## Computed maximum atomic spin moment and density for crystals of space group Cmmm

The maximum atomic spin moment and density in this table came from r2SCAN calculations run in VASP 6.6.1, one for each of the 6 crystals of space group Cmmm.

```
crystal     max. spin moment of an atom (μB)  density (g/cm³)
La3Al2FeO9                               4.1            6.606
FeW                                      2.5           14.488
Zr2VWO8                                  2.3            6.242
Hf2VWO8                                  2.3            8.424
Ti2VWO8                                  2.1            5.917
V3WO8                                    1.7            6.212
```

Of all the crystals, La3Al2FeO9 had the largest maximum atomic spin moment, 4.1 μB, and V3WO8 had the smallest maximum atomic spin moment, 1.7 μB. There was a rough trend: a larger maximum atomic spin moment tended to come with a higher density. An exception we marked was La3Al2FeO9. Its maximum atomic spin moment of 4.1 μB was larger than the 2.5 μB of FeW, but its density of 6.606 g/cm³ came out lower than the 14.488 g/cm³ of FeW.